**Table of mean nearest-neighbour distance, maximum zone-centre phonon frequency without LO shift and density for crystals of space group P3m1**

The mean nearest-neighbour distance, maximum zone-centre phonon frequency without LO shift and density given here for 19 crystals of space group P3m1 come from Stillinger-Weber calculations in LAMMPS.

```
crystal       mean nearest-neighbour distance (Å)  max. phonon at Γ, no LO shift (cm⁻¹)  density (g/cm³)
ZnCd7Te8                                   2.7687                                258.69              5.9
ZnCd3Te4                                   2.7360                                260.97              5.8
Zn3Cd2HgTe6                                2.6928                                269.29              6.2
HgZnTe2                                    2.6784                                265.81              7.0
Hg2TeSe                                    2.6772                                206.30              8.2
Cd2TeSe                                    2.6679                                241.51              5.8
CdHg2Se3                                   2.6266                                248.35              7.4
Hg6Te2SeS3                                 2.5929                                334.80              8.0
Cd2SeS                                     2.5503                                363.13              5.3
Cd4Hg2SeS5                                 2.5348                                377.62              5.9
ZnCdHgSe3                                  2.5338                                313.58              6.5
Cd5HgS6                                    2.5272                                381.06              5.3
Zn3Cd2HgSe6                                2.5069                                322.65              6.0
Zn2Cd2TeSe2S                               2.5066                                415.97              5.4
ZnCd2HgS4                                  2.4524                                444.57              5.5
ZnCd2S3                                    2.4261                                442.68              4.7
Zn3CdSe2S2                                 2.4213                                448.83              4.9
Zn5Cd3S8                                   2.3735                                456.07              4.4
Zn6Hg2SeS7                                 2.3722                                458.31              5.3
```

Where the maximum zone-centre phonon frequency without LO shift is higher, the mean nearest-neighbour distance is mostly smaller. Zn3Cd2HgTe6 and CdHg2Se3 run against the tendency. Zn3Cd2HgTe6 has the higher maximum zone-centre phonon frequency without LO shift, 269.29 cm⁻¹ against 248.35 cm⁻¹, yet the larger mean nearest-neighbour distance, 2.6928 Å against 2.6266 Å.

ZnCd7Te8 is also an exception: its maximum zone-centre phonon frequency without LO shift is higher than that of Hg2TeSe (258.69 cm⁻¹ against 206.30 cm⁻¹), yet its mean nearest-neighbour distance, 2.7687 Å, is larger than the 2.6772 Å of Hg2TeSe. The mean nearest-neighbour distance ranges from 2.3722 Å for Zn6Hg2SeS7 to 2.7687 Å for ZnCd7Te8.